## Band gaps for crystals that contain lead

The table below lists the band gaps of 15 crystals that contain lead, calculated with PBE0@PBE in GPAW 26.7.0. These values refer to structures relaxed beforehand with PBE. For clarity, the mean atomic mass is derived from the formula and is not a calculated result.

| crystal | structure | band gap (eV) | mean atomic mass (u) |
|---|---|---|---|
| Pb4AsTe2Br | Cm | 1.18 | 154.85 |
| SiGe2PbS5 | Cm | 1.85 | 60.09 |
| Si2PbC3 | Imm2 | 2.18 | 49.90 |
| Si3Pb2C5 | Cm | 2.20 | 55.87 |
| HfSi2PbO8 | Pmmm | 2.74 | 47.49 |
| CsSnPbI5 | Fmmm | 3.11 | 136.66 |
| Pb2SbPO6 | Fm-3m | 3.59 | 66.31 |
| ZnPbO2 | P3_121 | 3.60 | 76.14 |
| BaZn3Pb2O6 | C2 | 4.05 | 70.32 |
| TlPbBr3 | Pnma | 4.24 | 130.26 |
| HfAl2PbO6 | R32 | 4.45 | 53.56 |
| Ga2PbO4 | Cc | 5.49 | 58.66 |
| BaSr2Hf4PbO12 | I4/mmm | 5.63 | 71.29 |
| BaHf2PbO6 | Amm2 | 5.76 | 79.75 |
| BaZr2PbO6 | Amm2 | 5.78 | 62.30 |

At the upper end of the band gap values is BaZr2PbO6 with 5.78 eV. At the lower end is Pb4AsTe2Br with 1.18 eV. Comparing the band gap with the mean atomic mass across the table, no consistent relation emerges. Averaged over the 4 crystals that contain barium, the band gap is 5.30 eV. For the rest of the table the mean is 3.15 eV.